**Calculated degree of spin polarisation near the Fermi level and maximum atomic spin moment of crystals that contain oxygen**

Listed are 7 crystals that contain oxygen together with their degree of spin polarisation near the Fermi level and maximum atomic spin moment. The values were calculated in Quantum ESPRESSO 7.5 with WC. The calculations start from structures that had already been relaxed at the PBEsol level. The mean atomic mass in the table is not a result of the calculations but follows directly from the chemical formula.

| crystal | structure | degree of spin polarisation (%) | mean atomic mass (u) | max. spin moment of an atom (μB) |
|---|---|---|---|---|
| TiFeO3 | R3c | 99.99 | 30.34 | 3.39 |
| LaFe2RuO6 | R3 | 87.00 | 44.77 | 3.39 |
| BaCoSeO | Cmcm | 70.89 | 72.81 | 2.12 |
| ScFeO3 | R3c | 48.50 | 29.76 | 2.03 |
| Sr2RhO4 | I4/mmm | 38.84 | 48.88 | 0.53 |
| SrCaRu2O6 | I-42m | 20.41 | 42.58 | 0.83 |
| GaCuO2 | P3m1 | 18.94 | 41.32 | 0.11 |

Taken as a whole, the data suggest that a higher degree of spin polarisation near the Fermi level is usually accompanied by a larger maximum atomic spin moment. One departure from this pattern concerns Sr2RhO4 and SrCaRu2O6. The degree of spin polarisation near the Fermi level of Sr2RhO4 is higher (38.84 % against 20.41 %), while its maximum atomic spin moment is smaller (0.53 μB against 0.83 μB). Separating the 3 crystals that contain iron from the others gives mean maximum atomic spin moment values of 2.94 μB and 0.90 μB respectively.